Calculated densities of states near the Fermi level of crystals that contain gallium

The table lists the densities of states near the Fermi level of 12 crystals that contain gallium, as calculated with r2SCAN in the unnamed plane-wave code. Relaxation of the crystal structures was carried out earlier with PBEsol. Unlike the other columns, the mean atomic mass follows directly from the formula.

| crystal | structure | DOS within 0.2 eV of the Fermi level (states/eV per atom) | mean atomic mass (u) |
|---|---|---|---|
| Ga3Au | Amm2 | 0.324 | 102 |
| Ga2AsN | R3m | 0.113 | 57 |
| GaB2PN2 | Imm2 | 0.109 | 25 |
| AlGa4P2N3 | R3m | 0.037 | 41 |
| Ga4Ru3 | C2/m | 0.698 | 83 |
| GaPd2Sb | Pmn2_1 | 0.241 | 101 |
| ZrAlGa2 | Heusler | 0.846 | 64 |
| GaInSb2 | Cm | 0.348 | 107 |
| GaCuS2 | P3m1 | 0.064 | 49 |
| AlGa3As2N2 | Cm | 0.025 | 52 |
| La2Al2GaAs | Imm2 | 0.207 | 79 |
| GaIn2AsN2 | Imm2 | 0.146 | 67 |

Of all entries, ZrAlGa2 has the highest density of states near the Fermi level, at 0.846 states/eV per atom, while AlGa3As2N2 has the lowest, at 0.025 states/eV per atom. Crystals with a higher mean atomic mass tend to have a higher density of states near the Fermi level as well. This tendency is not followed by GaPd2Sb and ZrAlGa2. Although GaPd2Sb has the higher mean atomic mass (101 u, compared with 64 u for ZrAlGa2), its density of states near the Fermi level of 0.241 states/eV per atom is lower than the 0.846 states/eV per atom of ZrAlGa2. AlGa3As2N2 and GaB2PN2 also depart from the tendency. Although a higher mean atomic mass is obtained for AlGa3As2N2 (52 u, compared with 25 u for GaB2PN2), its density of states near the Fermi level of 0.025 states/eV per atom is lower than the 0.109 states/eV per atom found for GaB2PN2. The mean density of states near the Fermi level is 0.086 states/eV per atom for the 5 crystals that contain nitrogen and 0.390 states/eV per atom for all others.